Crystals of space group I-4m2: calculated linear thermal expansion coefficient at 300 K, heat capacity at 300 K and minimum optical phonon frequency

Using VASP with PBEsol, we calculated the linear thermal expansion coefficient at 300 K, heat capacity at 300 K and minimum optical phonon frequency of 15 crystals of space group I-4m2, and the results are collected in the table.

| crystal | linear thermal expansion at 300 K (×10⁻⁶/K) | isobaric heat capacity at 300 K (J/(K·mol of atoms)) | min. optical phonon at Γ (cm⁻¹) |
|---|---|---|---|
| Al2InAsP2 | 3.8 | 21.86 | 78.49 |
| Mg2ZnTe3 | 5.5 | 23.72 | 44.20 |
| B3PN2 | 2.7 | 11.50 | 349.70 |
| AlB2AsP2 | 3.6 | 18.14 | 142.11 |
| AlGa2P3 | 4.3 | 21.48 | 96.63 |
| GaB2SbAs2 | 5.4 | 20.32 | 85.47 |
| Al3SbAs2 | 4.0 | 22.41 | 67.27 |
| Zn2CdSe2S | 6.1 | 23.57 | 49.54 |
| Ga3As2N | 7.2 | 22.49 | 63.90 |
| Si5Sn | 2.9 | 20.93 | 80.20 |
| Al2InSbP2 | 3.8 | 22.17 | 66.46 |
| ZrHfSi2O8 | 2.8 | 16.83 | 131.35 |
| Al3Sb2P | 3.7 | 22.28 | 57.46 |
| Mg2CdS3 | 4.3 | 22.37 | 67.50 |
| B3AsN2 | 3.4 | 12.87 | 255.57 |

Values of minimum optical phonon frequency range from 44.20 cm⁻¹ for Mg2ZnTe3 up to 349.70 cm⁻¹ for B3PN2. Crystals with a higher heat capacity at 300 K mostly have a lower minimum optical phonon frequency, though there are exceptions. Al3SbAs2 and Al3Sb2P run against this tendency: Al3SbAs2 has the higher heat capacity at 300 K of the two (22.41 J/(K·mol of atoms) against 22.28 J/(K·mol of atoms)), yet its minimum optical phonon frequency is higher (67.27 cm⁻¹ against 57.46 cm⁻¹). Mean minimum optical phonon frequency: 223.06 cm⁻¹ for the 3 crystals that contain nitrogen, 80.56 cm⁻¹ for the others. Whether every one of these crystals can be made is not shown by calculations like these, and some exist only on paper.